Calculated minimum optical phonon frequency, elastic constant C13 and elastic constant C12 for crystals of four elements

This update covers 11 crystals of four elements, with the minimum optical phonon frequency, elastic constant C13 and elastic constant C12 of each calculated with PET-OMAD-S in UPET.

```
crystal,min. optical phonon at Γ (cm⁻¹),C13 (GPa),C12 (GPa)
NbRuCN (P-6m2),-120,168.38,279
Cd4Hg2Se5S (P3m1),18,38.23,45
CuGe4Te2Se3 (R3m),24,39.50,74
SrAl2InSb (P3m1),34,31.66,35
Al6GaBSb8 (P-42m),52,41.35,41
Ca6Sb3Br2Cl (P31m),53,20.35,20
BaSrPI (R3m),56,17.84,14
Ag4HgRh2Si (R3m),57,94.00,155
Cu2ZnSnS4 (I-42m),73,65.39,66
ScAlB2N4 (R3m),96,106.51,160
TiTaVAl5 (P4/mmm),139,78.22,112
```

- NbRuCN comes out on top for elastic constant C12 with 279 GPa, while BaSrPI sits at the bottom with 14 GPa.
- On the whole, the elastic constant C12 follows the elastic constant C13 upward, although some crystals may not fit the trend.
- Compare Al6GaBSb8 with Cd4Hg2Se5S. The elastic constant C13 is higher for Al6GaBSb8 (41.35 GPa against 38.23 GPa), but the elastic constant C12 of Al6GaBSb8 is lower (41 GPa against 45 GPa).
- Averaged over the 3 crystals that contain antimony, the elastic constant C12 is 32 GPa. The other crystals average 113 GPa.

A quick reading guide for the phonon table: negative values mark imaginary frequencies. Where one appears, the structure is not stable in this form. Calculations of this kind don't show whether all of these crystals can be made, and some of them exist only on paper.